The band gap, density of states near the Fermi level and volume per atom of crystals of space group Cm

This table holds calculated values, not measured ones: the band gap, density of states near the Fermi level and volume per atom of 9 crystals of space group Cm, obtained with PBEsol in SIESTA. I did not calculate the mean atomic mass. It comes directly from the chemical formula.

| crystal | mean atomic mass (u) | band gap (eV) | DOS within 0.2 eV of the Fermi level (states/eV per atom) | volume per atom (Å³) |
|---|---|---|---|---|
| Si2GeC | 35.20 | 0.0 | 0.13 | 15.02 |
| AlGaAsN | 46.41 | 0.0 | 0.15 | 16.52 |
| Si3Sn2C3 | 44.71 | 0.0 | 0.15 | 15.40 |
| GeC | 42.32 | 0.0 | 0.16 | 12.51 |
| Cu2HgPbSeS3 | 88.75 | 0.0 | 0.29 | 22.90 |
| Al5Ni2Cu2Rh | 48.23 | 0.0 | 0.36 | 13.55 |
| TaVF | 83.63 | 0.0 | 0.55 | 13.35 |
| TaVH | 77.63 | 0.0 | 0.62 | 11.08 |
| NiCuRu2 | 81.09 | 0.0 | 1.12 | 12.25 |

The largest volume per atom in the table belongs to Cu2HgPbSeS3, at 22.90 Å³, and the smallest to TaVH, at 11.08 Å³. As a tendency, the volume per atom falls as the density of states near the Fermi level rises in this table. Compare Cu2HgPbSeS3 with Si2GeC. Although Cu2HgPbSeS3 has the higher density of states near the Fermi level, 0.29 states/eV per atom against 0.13 states/eV per atom, its volume per atom of 22.90 Å³ is larger than that of Si2GeC, 15.02 Å³.

Calculations of this kind do not show whether all of these crystals can be made, and some of them exist only on paper.